## Point defects in crystals that contain oxygen: outward shift of the neighbours and gap between filled and empty levels

I ran r2SCAN calculations in VASP on 6 point defects in crystals that contain oxygen, and the table below collects their outward shift of the neighbours and gap between filled and empty levels.

```
crystal	crystal structure	defect	mean outward shift of neighbours (Å)	gap between filled and empty levels (eV)
GaCuO2	P6_3/mmc	Cu vacancy, cell of 31 atoms	0.047	0.0
SiO2	P4_12_12	O vacancy, cell of 23 atoms	-0.292	6.2
MgZnO2	R-3m	O vacancy (next to 6 Mg), cell of 31 atoms	0.017	0.7
Na2MgC2O6	R-3	Mg vacancy, cell of 43 atoms	0.225	0.0
SnO2	I-42d	Sn vacancy, cell of 23 atoms	-0.550	1.5
SiGeSn2O8	C2	O vacancy (site 3 of 4), cell of 23 atoms	-0.056	3.3
```

I see a tendency for a larger outward shift of the neighbours to go with a smaller gap between filled and empty levels. It is not without exceptions. Compare the O vacancy in SiO2 with the Sn vacancy in SnO2: the O vacancy in SiO2 has the larger outward shift of the neighbours (-0.292 Å versus -0.550 Å), but a gap between filled and empty levels (6.2 eV) that is larger than that of the Sn vacancy in SnO2 (1.5 eV).